## Table of distance to the site's neighbours and maximum gap near the Fermi level for selenium-doped crystals that contain phosphorus

The table lists the distance to the site's neighbours and maximum gap near the Fermi level of 7 selenium-doped crystals that contain phosphorus, calculated with LDA in VASP.

| crystal | crystal structure | defect | mean distance to neighbours (Å) | max. gap near the Fermi level (eV) |
|---|---|---|---|---|
| Al4AsP3 | Pm | Se-doped, cell of 32 atoms | 2.52 | 1.5 |
| Al5AsP4 | R3m | Se-doped, cell of 40 atoms | 2.50 | 1.3 |
| Al2AsP | R3m | Se-doped, +1.5% biaxial strain in the (0001) plane, cell of 28 atoms | 2.53 | 1.2 |
| AlInAsP | R3m | Se-doped, cell of 28 atoms | 2.60 | 1.1 |
| AlGa4As3P2 | R3m | Se-doped, cell of 30 atoms | 2.52 | 0.8 |
| Ga2AsP | Pm | Se-doped, cell of 24 atoms | 2.52 | 0.7 |
| Ga3As2P | P3m1 | Se-doped, cell of 36 atoms | 2.51 | 0.7 |

The largest distance to the site's neighbours in the table belongs to Se-doped AlInAsP, the smallest distance to the site's neighbours to Se-doped Al5AsP4. Between distance to the site's neighbours and maximum gap near the Fermi level, the values in the table reveal no clear connection.